Results for crystals that contain mercury: volume per atom and density

For 6 crystals that contain mercury, the volume per atom and density were calculated with PET-OMAD-S using UPET, and the results are given below. The mean atomic mass requires no calculation beyond the formula itself.

\begin{tabular}{lrrr}
\hline
crystal & volume per atom (Å³) & density (g/cm³) & mean atomic mass (u) \\
\hline
Hg2TeS (P4/mmm) & 23.9 & 9.73 & 140.2 \\
NaHg (CsCl type) & 24.4 & 7.61 & 111.8 \\
CuHg3S4 (Pmm2) & 22.7 & 7.25 & 99.2 \\
Cd4HgS5 (P6\_3mc) & 24.9 & 5.41 & 81.1 \\
Mg2Hg2SeS3 (R3m) & 24.7 & 5.25 & 78.1 \\
Mg3BeHg3S7 (R3m) & 22.4 & 4.80 & 64.9 \\
\hline
\end{tabular}

The volume per atom ranges from 22.4 Å³ for Mg3BeHg3S7 to 24.9 Å³ for Cd4HgS5. The volume per atom does not follow the mean atomic mass in any clear way here.